## Birefringence and Poisson's ratio of crystals with the wurtzite structure

Collected here are 7 crystals with the wurtzite structure together with their birefringence and Poisson's ratio, as calculated in Quantum ESPRESSO with PBE.

| crystal | birefringence, extraordinary less ordinary index | Poisson's ratio |
|---|---|---|
| LiBr | 0.01 | 0.340 |
| LiI | 0.01 | 0.339 |
| MgO | 0.03 | 0.317 |
| LiF | 0.00 | 0.316 |
| ZnS | 0.02 | 0.293 |
| AlP | 0.06 | 0.266 |
| SiC | 0.07 | 0.165 |

The Poisson's ratio and the birefringence largely run against each other: a higher Poisson's ratio usually comes with a lower birefringence. Not every pair fits, however. Compared with LiF, LiBr has the higher Poisson's ratio, 0.340 against 0.316, and still its birefringence of 0.01 is higher than the 0.00 of LiF. MgO and LiF have nearly the same Poisson's ratio, 0.317 and 0.316, but clearly different birefringences, 0.03 and 0.00. A mean Poisson's ratio of 0.332 belongs to the 3 crystals that contain lithium, and one of 0.260 to all the others.